### Overview of the calculated electron affinity, minimum direct gap and ionisation energy of films with (110) faces

Calculations with PBE0@PBE in GPAW were carried out for 21 films with (110) faces. The resulting electron affinity, minimum direct gap and ionisation energy are summarized in the table. Prior to these calculations, the structures were relaxed with PBE.

```
crystal        crystal structure                     film  electron affinity (eV)  minimum direct gap (eV)  ionisation energy (eV)
NaCl(110)              rock salt                   14.1 Å                     1.3                    6.355                    7.70
K3Na2Cl5(110)                  –  11 Å, Na at the surface                     1.8                    5.977                    7.77
Al2O3(110)                  C2/m                   11.4 Å                     2.4                    5.843                    8.21
Rb2BrCl(110)              P4/mmm                    5.8 Å                     1.0                    5.779                    6.76
NbBO4(110)              I4_1/amd                    6.7 Å                     4.1                    5.492                    9.46
CsKSnCl6(110)              F-43m                    3.7 Å                     3.4                    5.150                    8.51
NaH(110)               rock salt                    6.8 Å                     0.8                    5.133                    5.37
MgO(110)               rock salt                   12.0 Å                     2.0                    4.374                    6.38
C(110)                   diamond          5.1 Å, H-capped                     0.6                    3.871                    4.46
Al3PN2(110)               Cmc2_1                    5.0 Å                     3.3                    3.640                    6.84
TlI(110)               rock salt                    7.6 Å                     2.8                    3.471                    6.10
AgPS3(110)                  C2/m                   22.6 Å                     3.5                    3.465                    6.83
GaN(110)             zinc blende                    4.8 Å                     3.8                    3.357                    6.81
AlP(110)             zinc blende                   11.7 Å                     3.9                    3.137                    6.55
ZnTe(110)            zinc blende                   13.1 Å                     3.0                    3.058                    6.09
InAlN2(110)                I-42d                    8.4 Å                     3.8                    2.691                    6.43
AlAs(110)                      –  10 Å, As at the surface                     4.0                    2.610                    6.10
SnS(110)                    Pnma                    7.6 Å                     3.6                    2.286                    5.91
InAs(110)                      –  13 Å, As at the surface                     4.1                    1.474                    5.54
PbTe(110)              rock salt                   11.6 Å                     3.9                    1.458                    5.18
In3SbAs2(110)                  –  13 Å, Sb at the surface                     3.9                    1.276                    5.19
```

In most cases, the minimum direct gap is smaller where the electron affinity is larger. Counter to the trend, NbBO4(110) shows a minimum direct gap of 5.492 eV, which is larger than the 3.058 eV found for ZnTe(110), even though NbBO4(110) has the larger electron affinity (4.1 eV against 3.0 eV). In the comparison of Al2O3(110) with C(110), a similar deviation is observed. The larger electron affinity is found for Al2O3(110), with 2.4 eV against 0.6 eV, while the minimum direct gap of Al2O3(110), 5.843 eV, is larger than the 3.871 eV calculated for C(110).